# How crystals that contain phosphorus compare in band gaps

For 10 crystals that contain phosphorus, we calculated the band gaps. The calculations used CAM-B3LYP and were carried out in VASP. A separate method, r2SCAN, was used to relax the structures first. The mean atomic mass needs no simulation. Each formula determines it.

```
crystal,mean atomic mass (u),band gap (eV)
CuPN2 (I-42d),30.6,6.59
ZnAlPS (R3m),38.8,5.92
GaP (zinc blende),50.3,5.02
AlGa3P4 (P-43m),45.0,4.95
Al2InP2N (Imm2),40.8,4.60
B3SbAsP (Cm),43.3,4.30
Al3SbAsP (Cm),51.4,4.30
Ga3SbAsP (Cm),72.8,3.57
Cd2GeSnAsP3 (P1),73.0,3.45
In2CdSnAs3P (Cm),89.6,2.83
```

Crystals with a higher mean atomic mass tend to have a smaller band gap. Compare GaP with Al2InP2N. The mean atomic mass is 50.3 u for GaP and 40.8 u for Al2InP2N. The band gap is 5.02 eV for GaP and 4.60 eV for Al2InP2N. So GaP has the higher mean atomic mass but the larger band gap. CuPN2 has the largest band gap in the table. The smallest belongs to In2CdSnAs3P. Calculations like these cannot tell whether every one of these crystals can actually be made. Some of them exist only on paper.